## Computed work function and density of states near the Fermi level across films that contain arsenic

This table gathers calculated values of work function and density of states near the Fermi level for 12 films that contain arsenic. The calculations used PBEsol and were run in GPAW.

| crystal | crystal structure | film | work function (eV) | DOS within 0.2 eV of the Fermi level (states/eV per atom) |
|---|---|---|---|---|
| NbAsP(100) | – | 8 Å, As at the surface | 3.8 | 0.419 |
| SrLaPd4As4(010) | C2/m | 4.3 Å | 4.1 | 0.399 |
| LiSn2As2(11-20) | – | 8 Å, Sn at the surface | 4.1 | 0.311 |
| BaRu2BiAs(101) | – | 8 Å, Bi at the surface | 4.2 | 0.963 |
| BaRu2As2(101) | – | 8 Å, As at the surface | 4.2 | 0.988 |
| NbAs2(110) | I4/mmm | 9.6 Å | 4.3 | 0.402 |
| SrNi2As2(101) | I4/mmm | 7.6 Å | 4.4 | 0.591 |
| SrNi2SbAs(101) | – | 8 Å, Sb at the surface | 4.5 | 0.751 |
| Ga2BiAs(11-20) | R3m | 6.4 Å | 4.6 | 0.131 |
| Hf2AsP(11-20) | P6_3/mmc | 3.7 Å | 4.7 | 0.494 |
| Pd3As4P2(001) | – | 9 Å, P at the surface | 4.8 | 0.277 |
| Pt2As3P(001) | – | 11 Å, P at the surface | 4.9 | 0.449 |

No clear trend links the work function to the density of states near the Fermi level within this table. BaRu2As2(101) shows the highest density of states near the Fermi level in the table, at 0.988 states/eV per atom, while Ga2BiAs(11-20) shows the lowest, at 0.131 states/eV per atom.